# Shear modulus, bulk modulus and density of crystals that contain phosphorus

For 13 crystals that contain phosphorus, the shear modulus, bulk modulus and density were computed at the MACE-MPA-0+D3(BJ) level in MACE and are listed here.

| crystal | structure | shear modulus (GPa) | bulk modulus (GPa) | density (g/cm³) |
|---|---|---|---|---|
| P4S3O3 | C2 | 9.48 | 21 | 2.3 |
| MnZnPCl | R3m | 15.79 | 31 | 3.5 |
| Ga3In3Sb4AsP | Cm | 22.11 | 52 | 5.5 |
| In2SbP | P-4m2 | 18.45 | 54 | 5.3 |
| GaIn3As3P | Amm2 | 23.31 | 60 | 5.2 |
| In4SbP3 | P-43m | 23.36 | 64 | 5.0 |
| In2AsP | R3m | 23.71 | 65 | 5.1 |
| Ga3SbAsP | Cm | 35.09 | 70 | 5.1 |
| Al3GaIn4As2P6 | Pm | 28.98 | 78 | 4.2 |
| Al5InAs5P | Cm | 34.17 | 87 | 3.9 |
| AlGa4P5 | I-4m2 | 40.59 | 87 | 3.8 |
| Al4As3P | P-43m | 37.41 | 93 | 3.4 |
| Al3PN2 | Imm2 | 73.13 | 154 | 3.0 |

On the whole, the bulk modulus tended to be higher where the shear modulus was higher. The trend did not hold for Ga3In3Sb4AsP and In2SbP: Ga3In3Sb4AsP had the higher shear modulus (22.11 GPa, against 18.45 GPa for In2SbP), but its bulk modulus, 52 GPa, was lower than that of In2SbP, 54 GPa.